Listed are 8 crystals that contain oxygen and their band gaps. The calculations used RPBE and were carried out in Quantum ESPRESSO 7.5. The structures come from an earlier relaxation with PBEsol. The mean atomic mass is not a calculated result. It follows from the chemical formula. Such calculations leave open whether every one of these crystals can be made. Some of them exist only on paper.

| crystal | structure | mean atomic mass (u) | band gap (eV) |
|---|---|---|---|
| HfSn3O8 | P-4m2 | 55 | 1.53 |
| ZrHfO4 | I-4m2 | 56 | 4.22 |
| AlGa3O6 | R3 | 33 | 3.53 |
| La2TiCoO6 | P4/mmm | 48 | 0.00 |
| HfTiRu2O8 | P2/m | 46 | 0.00 |
| MgZnO2 | P-4m2 | 30 | 2.16 |
| HfTi2GeO8 | C222 | 40 | 2.50 |
| Sc2MoN2O2 | P-6m2 | 35 | 0.00 |

The mean band gap is 0.83 eV for the 3 crystals that contain titanium and 2.29 eV for all others. Sorted by band gap, the crystals show no orderly pattern in their mean atomic masses.